For 15 point defects in crystals that contain phosphorus, the defect formation energy and density of states near the Fermi level given below were calculated with PBE using Quantum ESPRESSO 7.5.

| crystal | crystal structure | defect | defect formation energy (eV) | DOS within 0.4 eV of the Fermi level (states/eV per atom) |
|---|---|---|---|---|
| B8PN7 | Cm | P-on-B antisite (site 4 of 8), cell of 48 atoms | 7.76 | 0.007 |
| Al2Ga4PN5 | P3m1 | N vacancy (site 5 of 5), cell of 35 atoms | 4.86 | 0.150 |
| TaNb2P3 | P-6m2 | P-on-Nb antisite, cell of 24 atoms | 4.49 | 0.375 |
| Al3PN2 | P3m1 | P-on-Al antisite (next to 3 N), cell of 24 atoms | 4.30 | 0.167 |
| Nb4AsP3 | Cm | P vacancy (site 2 of 3), cell of 23 atoms | 4.27 | 0.451 |
| Ca2SnPCl3 | P4/mmm | Cu interstitial, cell of 29 atoms | 2.98 | 0.166 |
| Hf2Ti2P3 | R3 | P interstitial, cell of 29 atoms | 2.80 | 0.579 |
| Rh2P | antifluorite | Rh-on-P antisite, cell of 24 atoms | 2.61 | 0.565 |
| Hf2PN | R-3m | Hf vacancy, cell of 27 atoms | 2.23 | 0.281 |
| Sr2Pd4SbAs2P | P4mm | As-on-Pd antisite (next to 2 As and 2 P), cell of 30 atoms | 1.70 | 0.424 |
| Ni3Sn2PCl | R3m | Sn vacancy (7-fold site), cell of 27 atoms | 1.39 | 0.560 |
| Ga4P3N | P-43m | Cu interstitial, cell of 33 atoms | 1.29 | 0.086 |
| Si3P4 | I-43d | P-on-Si antisite, cell of 28 atoms | 0.58 | 0.233 |
| Au2PbP2 | Cmcm | Pb vacancy, cell of 29 atoms | 0.54 | 0.343 |
| Al4SbPN2 | Pm | P-on-Sb antisite, cell of 32 atoms | -1.63 | 0.114 |

Of all entries, the P interstitial in Hf2Ti2P3 has the highest density of states near the Fermi level (0.579 states/eV per atom) and the P-on-B antisite in B8PN7 has the lowest (0.007 states/eV per atom). Knowing the density of states near the Fermi level of a crystal in this table says little about its defect formation energy. The 6 crystals that contain nitrogen have a mean density of states near the Fermi level of 0.134 states/eV per atom, the others one of 0.411 states/eV per atom.

Each defect energy is for a neutral defect, with the pure elements as the source and sink of atoms.